For 7 crystals of three elements, density of states at the Fermi level and Fermi velocity were computed with PW91, using FLEUR, and are collected below. The geometries used here come from an earlier relaxation with PBE. Mean atomic mass comes from the chemical formula, not from the calculations.

| crystal | structure | mean atomic mass (u) | DOS at the Fermi level (states/eV per atom) | mean Fermi velocity (×10⁵ m/s) |
|---|---|---|---|---|
| HfVN2 | P-3m1 | 64.36 | 0.47 | 3.2 |
| AgHgPd2 | C2/m | 130.32 | 0.50 | 5.7 |
| HfRuN2 | P-3m1 | 76.89 | 0.70 | 2.0 |
| HfWN2 | P-3m1 | 97.59 | 0.18 | 4.2 |
| HfTiN2 | P-3m1 | 63.59 | 0.42 | 4.1 |
| CuAgPd2 | C2/m | 96.06 | 0.51 | 5.7 |
| AgAuPd2 | C2/m | 129.42 | 0.57 | 5.3 |

Sorting by Fermi velocity roughly sorts by mean atomic mass as well, with a higher Fermi velocity usually meaning a higher mean atomic mass. An exception is HfTiN2 against HfRuN2. Its Fermi velocity is higher (4.1 ×10⁵ m/s against 2.0 ×10⁵ m/s), yet its mean atomic mass is lower (63.59 u against 76.89 u). The 3 crystals that contain palladium have a mean Fermi velocity of 5.6 ×10⁵ m/s, against 3.4 ×10⁵ m/s for the rest.